**Computed mean nearest-neighbour distance and Debye temperature of crystals that contain silicon**

Here we have 16 crystals that contain silicon, and the table gives their mean nearest-neighbour distance and Debye temperature as we calculate them with PW91 in SIESTA. The mean atomic mass in the table doesn't come from the calculations. We get it straight from the formula.

```
crystal	structure	mean nearest-neighbour distance (Å)	elastic Debye temperature (K)	mean atomic mass (u)
Ti2Pt2SiGe	P-4m2	2.5690	334	97.77
MgSiAs2	I-42d	2.4636	329	50.56
SiSn	P3m1	2.5516	318	73.40
PdSi	CsCl type	2.6703	226	67.25
MgSiN2	I-42d	1.8578	828	20.10
Si3Ge5	P-43m	2.4506	420	55.93
Ni3Si	Cu3Au type	2.4792	572	51.04
SiSn	zinc blende	2.6406	324	73.40
HfNiSi	half-Heusler	2.5087	412	88.42
MgSiP2	I-42d	2.3541	463	28.58
CrSi2	P6_422	2.4792	783	36.06
SiSn	wurtzite	2.6366	314	73.40
Nb3Si	Pm-3n	2.6370	420	76.70
Mo3Si	Pm-3n	2.5340	511	78.98
LuIn2Si	P4/mmm	3.0313	209	108.17
RuSi	P2_13	2.4043	502	64.58
```

The table shows a clear tendency. Crystals whose Debye temperature is higher mostly have a mean nearest-neighbour distance that is smaller. CrSi2 breaks this: its Debye temperature is 783 K against 463 K for MgSiP2, so it has the higher Debye temperature, yet its mean nearest-neighbour distance of 2.4792 Å is larger than the 2.3541 Å of MgSiP2. We also see it for Mo3Si compared with MgSiAs2: Mo3Si has the higher Debye temperature, 511 K to 329 K, while its mean nearest-neighbour distance of 2.5340 Å is larger than the 2.4636 Å we get for MgSiAs2. MgSiN2 828 K, MgSiP2 463 K, MgSiAs2 329 K: we swap one element for the next one down its group, and the Debye temperature goes down at every step.